The table lists 11 crystals that contain arsenic with their formation energy and mean nearest-neighbour distance. All values were calculated with PBE in VASP 6.6.1.

\begin{tabular}{lrr}
\hline
crystal & formation energy (eV/atom) & mean nearest-neighbour distance (Å) \\
\hline
In2B2AsN3 (Cm) & 0.13 & 1.76 \\
AlBSbAs (Pm) & 0.17 & 2.30 \\
Ga10SbAsP8 (Pm) & -0.36 & 2.40 \\
MnRuAs (P-62m) & -0.20 & 2.52 \\
Ta2AsP (Pc) & -0.72 & 2.56 \\
Al2Ga2Sb3As (Fmm2) & -0.21 & 2.58 \\
In4AsP3 (Cm) & -0.22 & 2.59 \\
SrNi2As2 (P4/nmm) & -0.66 & 2.60 \\
Sr2NiCu3As4 (C222) & -0.55 & 2.61 \\
In4As3P (Cmm2) & -0.24 & 2.63 \\
Sr2Ag2SbAs (P-6m2) & -0.76 & 2.95 \\
\hline
\end{tabular}

As a rule, a larger mean nearest-neighbour distance comes with a lower formation energy. The trend is clear but not strict. Against the trend, the formation energy of In4As3P is higher than that of Ta2AsP, at −0.24 eV/atom against −0.72 eV/atom. This holds although the mean nearest-neighbour distance of In4As3P is larger, at 2.63 Å against 2.56 Å.